The table lists band gaps for 13 crystals that contain indium, calculated with LAK in VASP. Before the calculations, each structure was relaxed using PBE. The mean atomic mass is not a calculated result. It follows from the formula.

| crystal | structure | band gap (eV) | mean atomic mass (u) |
|---|---|---|---|
| AlGaIn2As4 | Cm | 0.9 | 78.25 |
| ZrHfIn2Si2 | P-3m1 | 0.0 | 92.59 |
| ScAl2InN4 | R-3m | 2.2 | 33.72 |
| Sc4AlInRu2 | Pmmm | 0.0 | 65.47 |
| In5AsP4 | Imm2 | 1.1 | 77.29 |
| In5Sn7 | I4mm | 0.0 | 117.09 |
| In2O3 | R3m | 1.2 | 55.53 |
| GaInAs2 | P-4m2 | 0.5 | 83.60 |
| Al3GaIn4N8 | Cm | 1.4 | 45.13 |
| Sc2AlInO6 | Cm | 4.0 | 32.77 |
| Ga2In2AsP3 | R3m | 0.9 | 67.12 |
| MgZnIn4O8 | F-43m | 2.3 | 48.35 |
| AlGa2InAs4 | R3m | 0.8 | 72.62 |

For the remaining entries the mean band gap is 0.8 eV, against 2.5 eV for the 3 that contain oxygen. Crystals with a larger band gap mostly have a lower mean atomic mass. AlGaIn2As4 and Sc4AlInRu2 go against this: AlGaIn2As4 has the larger band gap (0.9 eV against 0.0 eV), yet its mean atomic mass is higher, 78.25 u against 65.47 u.